# Mean nearest-neighbour distance, minimum optical phonon frequency and maximum zone-centre phonon frequency without LO shift across crystals that contain potassium

We calculate the mean nearest-neighbour distance, minimum optical phonon frequency and maximum zone-centre phonon frequency without LO shift of 17 crystals that contain potassium with PET-OMAD-S in UPET and collect the values in the table below.

| crystal | mean nearest-neighbour distance (Å) | min. optical phonon at Γ (cm⁻¹) | max. phonon at Γ, no LO shift (cm⁻¹) |
|---|---|---|---|
| KPbSb (P4/nmm) | 3.300 | 51.70 | 107 |
| K2Te (antifluorite) | 3.504 | 103.13 | 108 |
| K3BrCl2 (I4/mmm) | 3.128 | 38.82 | 140 |
| KSnSb (P6_3mc) | 3.097 | 32.42 | 169 |
| K6ICl5 (Cmmm) | 3.121 | 30.86 | 184 |
| KYAg10 (P6/mmm) | 2.844 | 19.60 | 231 |
| KGaCuAs2 (P-4m2) | 2.637 | 56.84 | 242 |
| K3Sb2Cl9 (P321) | 2.713 | -48.05 | 291 |
| CsKLaAgCl6 (F-43m) | 2.894 | -182.25 | 293 |
| KNaAl2Te4 (I422) | 2.841 | 50.89 | 332 |
| K2PtCl4 (P4/mmm) | 2.557 | 82.33 | 334 |
| K2NiCl4 (P4/mmm) | 2.464 | 72.68 | 365 |
| KLaO2 (R-3m) | 2.555 | 106.37 | 400 |
| KNbO3 (cubic perovskite) | 2.159 | -168.72 | 472 |
| KNbO3 (R3m) | 2.072 | 174.50 | 555 |
| K2Be2SbAs (P-6m2) | 2.701 | 52.72 | 565 |
| K2TaVO6 (Fm-3m) | 2.070 | -216.19 | 865 |

In most pairs of crystals, the one with the larger mean nearest-neighbour distance has the lower maximum zone-centre phonon frequency without LO shift. K2Be2SbAs breaks the pattern relative to K2NiCl4. Its mean nearest-neighbour distance is larger (2.701 Å against 2.464 Å), and still its maximum zone-centre phonon frequency without LO shift is higher (565 cm⁻¹ against 365 cm⁻¹). The tendency fails again for KNaAl2Te4 against KGaCuAs2. With 2.841 Å, KNaAl2Te4 has a larger mean nearest-neighbour distance than KGaCuAs2 with 2.637 Å, while its maximum zone-centre phonon frequency without LO shift, 332 cm⁻¹, is higher than the 242 cm⁻¹ of KGaCuAs2. The mean nearest-neighbour distance barely separates KNbO3 (R3m) (2.072 Å) from K2TaVO6 (2.070 Å), while the maximum zone-centre phonon frequency without LO shift does: 555 cm⁻¹ against 865 cm⁻¹. Check the table for negative frequencies first. Each one represents an imaginary mode, and a single imaginary mode is enough to show that the structure is unstable in this form.